Below are the Young's modulus, mean nearest-neighbour distance and formation energy of 14 crystals that contain antimony. The values are results of PET-MAD-S 1.6 calculations carried out with UPET.

| crystal | structure | Young's modulus (GPa) | mean nearest-neighbour distance (Å) | formation energy (eV/atom) |
|---|---|---|---|---|
| La2Ga3Ir2Sb3 | Cm | 77.67 | 2.646 | -0.72 |
| AlGa4SbP4 | Cm | 109.69 | 2.388 | -0.47 |
| AlGaSbAs | Pmm2 | 84.49 | 2.530 | -0.36 |
| Al2Ga2SbAs3 | C2 | 92.66 | 2.486 | -0.44 |
| ZnSnSbAs | P-4 | 70.62 | 2.578 | -0.17 |
| K4SbP2 | Cmcm | 29.72 | 3.024 | -0.50 |
| ZnSiSb2 | I-42d | 77.70 | 2.604 | -0.03 |
| Al4BiSb3 | Pmm2 | 67.18 | 2.688 | -0.20 |
| Al12SbAs9P2 | Pm | 99.75 | 2.438 | -0.59 |
| Cd2Sn2Sb3P | C2 | 52.84 | 2.665 | -0.10 |
| Al2Ga2Sb3As | P3m1 | 79.93 | 2.584 | -0.29 |
| K5BaSrSb3 | I-4m2 | 24.72 | 3.585 | -0.80 |
| AlGa3SbP3 | Amm2 | 101.16 | 2.403 | -0.40 |
| Al6Sb2AsP3 | C2 | 95.35 | 2.451 | -0.49 |

The highest Young's modulus in the table is that of AlGa4SbP4, 109.69 GPa, and the lowest is that of K5BaSrSb3, 24.72 GPa. There is a tendency for the Young's modulus to be lower in crystals whose mean nearest-neighbour distance is larger. ZnSiSb2 has a larger mean nearest-neighbour distance than ZnSnSbAs (2.604 Å against 2.578 Å), but its Young's modulus is higher (77.70 GPa against 70.62 GPa). Not all of these crystals are necessarily possible to make, and this is not shown by calculations of this kind. Some exist only on paper.